## Mean nearest-neighbour distance, band gap and formation energy of crystals that contain selenium

Calculations with PBEsol+D3 in GPAW gave the mean nearest-neighbour distance, band gap and formation energy of the 10 crystals that contain selenium listed here.

\begin{tabular}{lrrrr}
\hline
crystal & structure & mean nearest-neighbour distance (Å) & band gap (eV) & formation energy (eV/atom) \\
\hline
Cd3Te2Se & I-4m2 & 2.695 & 0.58 & -0.395 \\
Ga2TeSe & P3m1 & 2.490 & 0.27 & -0.414 \\
GaAgSeS & I2\_12\_12\_1 & 2.368 & 0.64 & -0.505 \\
GaIn5Se5S & P3m1 & 2.578 & 0.28 & -0.517 \\
In4Se3S & P3m1 & 2.596 & 0.47 & -0.522 \\
Ga4Se3S & P3m1 & 2.421 & 0.94 & -0.601 \\
ZnAlGaSe4 & I-4 & 2.404 & 1.90 & -0.716 \\
Al4Se3S & P3m1 & 2.409 & 0.97 & -0.718 \\
MgAlGaSe4 & I-4 & 2.420 & 2.22 & -0.870 \\
Mg3ZnSe2S2 & Cmm2 & 2.399 & 2.39 & -1.187 \\
\hline
\end{tabular}

The largest mean nearest-neighbour distance was found for Cd3Te2Se, at 2.695 Å. The smallest mean nearest-neighbour distance belonged to GaAgSeS, at 2.368 Å. Mean nearest-neighbour distance and band gap tended to move in opposite directions: where the mean nearest-neighbour distance was larger, the band gap was mostly smaller. MgAlGaSe4 was an exception when compared with GaAgSeS. Its mean nearest-neighbour distance was larger, 2.420 Å against 2.368 Å, and yet its band gap was larger, 2.22 eV against 0.64 eV. For Al4Se3S 2.409 Å, Ga4Se3S 2.421 Å, In4Se3S 2.596 Å, in which one element moved down its group, the mean nearest-neighbour distance went up at every step. Ga4Se3S and MgAlGaSe4 had nearly the same mean nearest-neighbour distance (2.421 Å and 2.420 Å), but their band gap differed clearly (0.94 eV against 2.22 eV).